The workflow computed formation energy, effective electron mass and mean nearest-neighbour distance for 14 crystals that contain magnesium. It used r2SCAN+D3(BJ)-ATM as the method and the unnamed code as the program. The results are collected in the following table. Unlike the other values, the mean atomic mass requires no calculation. The formula determines it.

<table>
<tr><th>crystal</th><th>structure</th><th>mean atomic mass (u)</th><th>formation energy (eV/atom)</th><th>electron mass (mₑ)</th><th>mean nearest-neighbour distance (Å)</th></tr>
<tr><td>MgCdSn2P4</td><td>I-4</td><td>62</td><td>-0.29</td><td>0.126</td><td>2.522</td></tr>
<tr><td>MgZn3Se4</td><td>Cc</td><td>67</td><td>-0.98</td><td>0.152</td><td>2.455</td></tr>
<tr><td>CaMg2ZnCd2S6</td><td>Cm</td><td>48</td><td>-1.37</td><td>0.245</td><td>2.438</td></tr>
<tr><td>Mg2Zn2CdS5</td><td>Imm2</td><td>45</td><td>-1.25</td><td>0.237</td><td>2.396</td></tr>
<tr><td>MgZnSiGeP4</td><td>I-4</td><td>39</td><td>-0.38</td><td>0.488</td><td>2.309</td></tr>
<tr><td>MgZr2O5</td><td>Cmcm</td><td>36</td><td>-3.53</td><td>1.567</td><td>2.023</td></tr>
<tr><td>MgZn3Cd2O6</td><td>Cm</td><td>45</td><td>-1.65</td><td>0.181</td><td>1.990</td></tr>
<tr><td>Mg2Zn2CdO5</td><td>Imm2</td><td>37</td><td>-2.02</td><td>0.278</td><td>1.990</td></tr>
<tr><td>MgZn4O5</td><td>Imm2</td><td>37</td><td>-1.88</td><td>0.236</td><td>1.962</td></tr>
<tr><td>NaMgGaO3</td><td>C2/c</td><td>28</td><td>-2.12</td><td>0.353</td><td>1.924</td></tr>
<tr><td>MgGeN2</td><td>I-42d</td><td>31</td><td>-0.75</td><td>0.251</td><td>1.919</td></tr>
<tr><td>MgZnAl4O8</td><td>F-43m</td><td>23</td><td>-3.11</td><td>0.384</td><td>1.914</td></tr>
<tr><td>MgZn3SiSnO8</td><td>R3m</td><td>35</td><td>-2.11</td><td>0.290</td><td>1.870</td></tr>
<tr><td>Mg4SiSnO8</td><td>F-43m</td><td>27</td><td>-2.76</td><td>0.365</td><td>1.863</td></tr>
</table>

The largest mean nearest-neighbour distance in the table is that of MgCdSn2P4, 2.522 Å. The smallest is that of Mg4SiSnO8, 1.863 Å. The mean atomic mass and the mean nearest-neighbour distance mostly rise together. Where the mean atomic mass is higher, the mean nearest-neighbour distance is usually larger too. MgZn3SiSnO8 and NaMgGaO3 are an example of an exception. Although the mean atomic mass of MgZn3SiSnO8 is higher, at 35 u against 28 u, its mean nearest-neighbour distance is smaller, at 1.870 Å against 1.924 Å.